Listed are 10 crystals that contain arsenic and their band gap, elastic constant C11 and density. The calculations used r2SCAN+D3(BJ) and were carried out in the unnamed plane-wave code.

```
crystal        structure  band gap (eV)  C11 (GPa)  density (g/cm³)
AlInAsP             P3m1            1.4        126            4.302
AlInSbAs            P3m1            0.4        102            4.937
Al3Ga2InAs6         P31m            1.3        136            4.654
TiNbAsC           P4/mmm            0.0        360            6.735
InAs         zinc blende            0.2         85            5.610
In2AsP               R3m            0.5        114            5.213
Al3AsP2             P3m1            1.7        164            2.866
TaAs              I4_1md            0.0        338           12.427
CdAsSe3              R-3            1.4         80            5.473
Al2AsP               R3m            1.7        159            3.100
```

Between the elastic constant C11 and the band gap, this table shows no clear connection. The elastic constant C11 is highest for TiNbAsC, at 360 GPa, and lowest for CdAsSe3, at 80 GPa.